The values in this table were calculated, not taken from elsewhere: formation energy, Young's modulus and volume per atom for 13 crystals that contain niobium, from PET-OMat-S runs in UPET.

\begin{tabular}{lrrrr}
\hline
crystal & structure & formation energy (eV/atom) & Young's modulus (GPa) & volume per atom (Å³) \\
\hline
Hf2Nb3N5 & P-6m2 & -1.271 & 446.5 & 11.42 \\
Ta4Nb2CN5 & Pm & -1.016 & 426.1 & 11.70 \\
Zr2NbCN2 & Immm & -1.322 & 368.0 & 11.99 \\
Hf2Nb4B3C2 & C2 & -0.625 & 338.1 & 13.42 \\
TiNbAl2Co4 & P4/mmm & -0.526 & 270.5 & 12.85 \\
Nb4AlGaC2 & P-3m1 & -0.542 & 244.5 & 14.80 \\
NbVAsP & Imm2 & -0.676 & 225.4 & 15.78 \\
Ta2NbAl9 & C2/m & -0.354 & 219.6 & 16.01 \\
NbWSi2C4 & P3m1 & 0.128 & 219.4 & 12.05 \\
Ta2Nb2Sb3As4P & Cm & -0.313 & 174.2 & 19.86 \\
TaNb3Si4C8 & I-4m2 & 0.194 & 122.4 & 12.47 \\
Ta3Nb4W & Pmmm & 0.006 & 70.1 & 17.97 \\
Ta3Nb3P5C & R32 & -0.413 & 52.6 & 18.56 \\
\hline
\end{tabular}

The Young's modulus and the formation energy tended to move in opposite directions: where the Young's modulus was higher, the formation energy was mostly lower. NbWSi2C4 and Ta3Nb3P5C did not fit this. The Young's modulus of NbWSi2C4 was higher (219.4 GPa against 52.6 GPa), but its formation energy was higher, 0.128 eV/atom against -0.413 eV/atom. Another exception was TiNbAl2Co4. Its Young's modulus of 270.5 GPa was higher than the 225.4 GPa of NbVAsP, but its formation energy, -0.526 eV/atom, was higher than the -0.676 eV/atom of NbVAsP. The Young's modulus ranged from 52.6 GPa for Ta3Nb3P5C up to 446.5 GPa for Hf2Nb3N5.